Calculations with LDA in ABINIT supplied the Fermi velocity and density of states near the Fermi level shown here for 6 crystals that contain copper. Prior to these calculations, PBE was used to relax the structures. Unlike the other columns, the mean atomic mass comes directly from the formula, not from calculation.

| crystal | structure | mean Fermi velocity (×10⁵ m/s) | mean atomic mass (u) | DOS within 0.2 eV of the Fermi level (states/eV per atom) |
|---|---|---|---|---|
| CoCu2Sn | P4/mmm | 3.443 | 76.2 | 0.726 |
| AlCoCu2 | P2/m | 3.727 | 53.3 | 0.582 |
| Cu2PBr | R3m | 4.356 | 59.5 | 0.511 |
| AlCu | CsCl type | 9.203 | 45.3 | 0.347 |
| CdCuO2 | P4/mmm | 5.882 | 52.0 | 0.205 |
| CaCuO2 | P4/mmm | 6.503 | 33.9 | 0.184 |

CoCu2Sn has the highest density of states near the Fermi level in the table, at 0.726 states/eV per atom, and CaCuO2 the lowest, at 0.184 states/eV per atom. Sorting by density of states near the Fermi level shows a tendency: the higher the density of states near the Fermi level, the higher the mean atomic mass, with some departures. Consider AlCoCu2 and Cu2PBr. Although the density of states near the Fermi level of AlCoCu2 is higher (0.582 states/eV per atom against 0.511 states/eV per atom), its mean atomic mass is lower: 53.3 u against 59.5 u.